Computed gap between filled and empty levels and maximum atomic spin moment for oxygen interstitials in crystals that contain oxygen

We calculate gap between filled and empty levels and maximum atomic spin moment for 9 oxygen interstitials in crystals that contain oxygen with HSE06, running VASP 6.6.1, and list the results below. We take structures that were relaxed beforehand with r2SCAN, not with the method of these calculations.

```
crystal     crystal structure                            defect  gap between filled and empty levels (eV)  max. spin moment of an atom (μB)
Cd6SnO8                 Fm-3m  O interstitial, cell of 31 atoms                                     1.300                               0.0
Sc3Al3WO12                 R3  O interstitial, cell of 39 atoms                                     0.227                               0.8
BaNaZrNbO6              F-43m  O interstitial, cell of 31 atoms                                     2.461                               1.3
Li6PBrO5                F-43m  O interstitial, cell of 53 atoms                                     1.976                               1.4
WO3                 ReO3 type  O interstitial, cell of 33 atoms                                     1.042                               1.5
NiCO3                    R-3c  O interstitial, cell of 41 atoms                                     4.332                               1.8
ZnCr2O4              I4_1/amd  O interstitial, cell of 29 atoms                                     4.110                               2.9
Fe2Se3O9               P6_3/m  O interstitial, cell of 29 atoms                                     2.824                               4.2
MgMnO2                 P2_1/m  O interstitial, cell of 33 atoms                                     3.688                               4.5
```

The O interstitial in MgMnO2 has the largest maximum atomic spin moment in the table, at 4.5 μB, and the O interstitial in Cd6SnO8 the smallest, at 0.0 μB. The gap between filled and empty levels and the maximum atomic spin moment tend to rise together here: a larger gap between filled and empty levels usually comes with a larger maximum atomic spin moment. Not every pair follows the pattern. For the O interstitial in BaNaZrNbO6 and the O interstitial in WO3, the gaps between filled and empty levels are 2.461 eV and 1.042 eV, so the O interstitial in BaNaZrNbO6 has the larger gap between filled and empty levels, yet the maximum atomic spin moments are 1.3 μB and 1.5 μB, and the maximum atomic spin moment of the O interstitial in BaNaZrNbO6 is the smaller one.